### Distance to the site's neighbours and change in volume per atom across point defects in crystals that contain tin

The table covers 14 point defects in crystals that contain tin. Each row gives the distance to the site's neighbours and change in volume per atom as calculated with LDA in VASP.

| crystal | crystal structure | defect | mean distance to neighbours (Å) | change in volume (%) |
|---|---|---|---|---|
| CuSn | NiAs type | 25% Au | 2.75 | 5.6 |
| Sn2SeS3 | P3m1 | 8.33% Br, −1% biaxial strain in the (0001) plane | 2.83 | 2.2 |
| Si2Ge2SnC | P3m1 | Bi-doped, cell of 24 atoms | 2.44 | 2.0 |
| Si5Ge4Sn3 | P3m1 | Sb-doped, cell of 36 atoms | 2.63 | 1.4 |
| Si2GeSn | P-4m2 | 25% Pb, +2.4% biaxial strain in the (001) plane | 2.61 | 0.8 |
| Ta3Sn | Pm-3n | 12.5% In | 2.93 | 0.0 |
| SnS2 | P6_3mc | 12.5% Hf | 2.54 | 0.0 |
| BeSnAs2 | R3m | Si-doped, cell of 28 atoms | 2.35 | −0.3 |
| Si5Sn | C2/m | Sb-doped, cell of 36 atoms | 2.57 | −0.3 |
| Ge5Sn3 | P3m1 | 16.7% In | 2.66 | −0.3 |
| SiGeSn2 | P3m1 | 6.25% In | 2.68 | −0.3 |
| CuAu2Sn3 | Cmc2_1 | 8.33% As | 2.72 | −1.0 |
| ZnSnSb2 | I-42d | 12.5% Al | 2.66 | −1.4 |
| Zr3Ag3Sn2 | P4mm | 25% Al | 2.93 | −1.8 |

Of all entries, CuSn with 25% Au has the largest change in volume per atom (5.6 %), while the change in volume per atom of Zr3Ag3Sn2 with 25% Al is smallest (−1.8 %). There is no clear trend between the change in volume per atom and the distance to the site's neighbours here.